# Mean nearest-neighbour distances of crystals that contain zirconium

What follows is a table of mean nearest-neighbour distances for 15 crystals that contain zirconium, computed with LAK in VASP 6.6.1. Mean atomic mass in the table comes from the formula, not from the calculations.

```
crystal       structure  mean atomic mass (u)  mean nearest-neighbour distance (Å)
Zr5Bi3Sb       P6_3/mcm                 133.9                                 3.01
ZrTiSi4            Amm2                  41.9                                 2.54
SrZrAl2O6           R32                  32.9                                 1.97
ZrTi3NbN5          I4mm                  39.8                                 2.14
Zr5Bi3As       P6_3/mcm                 128.7                                 2.94
ZrHf3O8           I-42m                  62.9                                 2.05
ZrS2              Fd-3m                  51.8                                 2.59
Zr6FeTeS            P-6                  84.8                                 2.74
ZrAlAu     half-Heusler                 105.1                                 2.75
ZrN           NiAs type                  52.6                                 2.32
Zr2AlB6            R-3m                  30.5                                 2.02
ZrIr          CsCl type                 141.7                                 2.89
Zr4P4C           I4/mmm                  55.6                                 2.48
ZrHfO4           P2_1/c                  55.6                                 2.09
ZrHfS4            I-4m2                  66.3                                 2.54
```

Zr5Bi3Sb has the largest mean nearest-neighbour distance here (3.01 Å), and SrZrAl2O6 the smallest (1.97 Å). There is a tendency for mean nearest-neighbour distance and mean atomic mass to rise together: where the mean nearest-neighbour distance is larger, the mean atomic mass is usually higher too. Not every crystal follows the trend. For ZrTiSi4 the mean nearest-neighbour distance is 2.54 Å, larger than the 2.05 Å of ZrHf3O8, and still its mean atomic mass (41.9 u) is lower than that of ZrHf3O8 (62.9 u).